Table of distance to the site's neighbours and change in volume per atom for point defects in crystals that contain sulfur

The following table gives the distance to the site's neighbours and change in volume per atom for 11 point defects in crystals that contain sulfur. The values are results of PBE+D3(BJ) calculations run in GPAW.

```
crystal     crystal structure                      defect  mean distance to neighbours (Å)  change in volume (%)
TaMoTe2S2                P3m1                      25% Bi                             2.97                  0.29
Sn2SeS3                  P3m1  Br-doped, cell of 24 atoms                             2.87                  2.04
WMoSe3S                Pmn2_1                     16.7% P                             2.42                 −3.18
ReMo2S6                    Cm                     16.7% P                             2.43                  0.03
In4Se3S                  P3m1                    8.33% Bi                             2.93                  1.54
Zr2Sn2SeS7               P3m1  In-doped, cell of 36 atoms                             2.62                 −0.82
Ga4SeS3                  P3m1   I-doped, cell of 32 atoms                             2.82                  1.29
GaIn3Se3S                P3m1                    8.33% Cd                             2.60                 −0.66
WMoSeS3                  P3m1                    8.33% Cl                             2.52                 −0.16
TiNbSn2S8                P3m1  Bi-doped, cell of 36 atoms                             2.68                  1.20
ZrMoS4                   Pmma                    6.25% Br                             2.67                  1.95
```

In general, the change in volume per atom is larger where the distance to the site's neighbours is larger. A counterexample is provided by TaMoTe2S2 with 25% Bi and ZrMoS4 with 6.25% Br. The former has the larger distance to the site's neighbours, 2.97 Å as opposed to 2.67 Å, but the smaller change in volume per atom, 0.29 % as opposed to 1.95 %. The largest distance to the site's neighbours in the table belongs to TaMoTe2S2 with 25% Bi (2.97 Å), whereas the smallest distance to the site's neighbours is found for WMoSe3S with 16.7% P (2.42 Å).